# Calculated Poisson's ratio, longitudinal speed of sound and Debye temperature for crystals that contain sodium

The following table gives the Poisson's ratio, longitudinal speed of sound and Debye temperature for 17 crystals that contain sodium. The values are results of PBEsol calculations run in VASP.

\begin{tabular}{lrrrr}
\hline
crystal & structure & Poisson's ratio & longitudinal speed of sound (km/s) & elastic Debye temperature (K) \\
\hline
Na4SeSO8 & F222 & 0.28 & 4.9 & 375.1 \\
NaGe3 & Cu3Au type & 0.35 & 3.9 & 236.0 \\
NaBi & P4/mmm & 0.27 & 2.8 & 172.0 \\
Na4BrF3 & Pm-3m & 0.25 & 4.6 & 346.6 \\
Rb3NaF4 & Pm-3m & 0.28 & 3.8 & 256.3 \\
NaAs & P2\_12\_12\_1 & 0.33 & 3.3 & 195.7 \\
Na3AgO & Pm-3m & 0.24 & 4.2 & 298.9 \\
Na3Sb & I4/mmm & 0.28 & 3.6 & 224.1 \\
Na4ZnCdS4 & I222 & 0.33 & 3.9 & 238.1 \\
Na2HCl & R-3m & 0.25 & 4.7 & 343.1 \\
KNaH2 & P4/mmm & 0.20 & 5.0 & 384.2 \\
Na4H3Cl & Pm-3m & 0.21 & 5.5 & 424.3 \\
Na7LiS4 & P-43m & 0.27 & 5.4 & 357.5 \\
NaSbSe2 & R-3m & 0.26 & 3.8 & 243.1 \\
BaNaAs & P-6m2 & 0.33 & 3.3 & 179.1 \\
Na2BrF & P4/mmm & 0.26 & 4.1 & 280.4 \\
NaTiAs & P4/nmm & 0.31 & 4.3 & 272.1 \\
\hline
\end{tabular}

- In general, the longitudinal speed of sound is higher where the Debye temperature is higher.
- A counterexample is provided by Rb3NaF4 and NaGe3. The former has the higher Debye temperature, 256.3 K as opposed to 236.0 K, but the lower longitudinal speed of sound, 3.8 km/s as opposed to 3.9 km/s.
- The longitudinal speed of sound ranges from 2.8 km/s for NaBi to 5.5 km/s for Na4H3Cl.
- A comparison of group means shows that the 3 crystals that contain hydrogen average 5.1 km/s in longitudinal speed of sound, and the others 4.0 km/s.